## Elastic constant C11, elastic constant C13, density and transverse speed of sound for a set of crystals that contain oxygen

For 12 crystals that contain oxygen I calculated the elastic constant C11, elastic constant C13, density and transverse speed of sound with PET-OMat-S, running the calculations in UPET 0.3.1. The table lists the results.

| crystal | C11 (GPa) | C13 (GPa) | density (g/cm³) | transverse speed of sound (km/s) |
|---|---|---|---|---|
| ScGaBi2O6 (R3) | 205 | 46 | 7.8 | 2.4 |
| CdBi2O6 (P-31m) | 182 | 53 | 7.7 | 2.1 |
| HfNi2SnO6 (R3) | 284 | 99 | 7.4 | 3.2 |
| CdCuO2 (P-4m2) | 227 | 75 | 7.0 | 2.1 |
| HfGeO4 (I-4m2) | 300 | 132 | 6.9 | 2.9 |
| ZrFe2PbO6 (R3) | 246 | 74 | 6.7 | 2.8 |
| HfTi2MnO6 (R3) | 275 | 119 | 6.1 | 3.2 |
| PrVSO2 (P4/mmm) | 247 | 36 | 5.6 | 3.1 |
| TiNbO4 (I4_1md) | 412 | 137 | 4.9 | 4.0 |
| CaMgFe4O8 (R3m) | 247 | 85 | 4.2 | 4.0 |
| FeNiC2O6 (R-3) | 238 | 68 | 4.0 | 3.7 |
| SnO2 (R32) | 29 | 25 | 3.1 | 1.7 |

The elastic constant C11 is highest for TiNbO4, at 412 GPa, and lowest for SnO2, at 29 GPa. As a rule, the elastic constant C11 is higher where the elastic constant C13 is higher, though not in every case. CdCuO2 has a higher elastic constant C13 than PrVSO2 (75 GPa against 36 GPa), yet its elastic constant C11 is lower (227 GPa against 247 GPa).